# Maximum shift of a host atom and gap between filled and empty levels in zirconium interstitials

This table covers 6 zirconium interstitials. For each, it gives the maximum shift of a host atom and gap between filled and empty levels. We calculated them with r2SCAN in VASP.

| crystal | crystal structure | defect | max. shift of a host atom (Å) | gap between filled and empty levels (eV) |
|---|---|---|---|---|
| SrZrTeO6 | P312 | Zr interstitial, cell of 28 atoms | 0.478 | 2.536 |
| ZrC | zinc blende | Zr interstitial, cell of 33 atoms | 0.415 | 0.000 |
| Zr3HfO8 | Pmm2 | Zr interstitial, cell of 25 atoms | 0.205 | 0.919 |
| Ba2ZrSnO6 | P4/mmm | Zr interstitial, cell of 31 atoms | 2.160 | 0.980 |
| ZrHf3O8 | Pmm2 | Zr interstitial, cell of 25 atoms | 0.191 | 1.256 |
| ZrHfO4 | I4_1/a | Zr interstitial, cell of 25 atoms | 0.230 | 0.955 |

The smallest maximum shift of a host atom belongs to the Zr interstitial in ZrHf3O8 (0.191 Å). The largest belongs to the Zr interstitial in Ba2ZrSnO6 (2.160 Å). There is no clear trend between the gap between filled and empty levels and the maximum shift of a host atom among these crystals.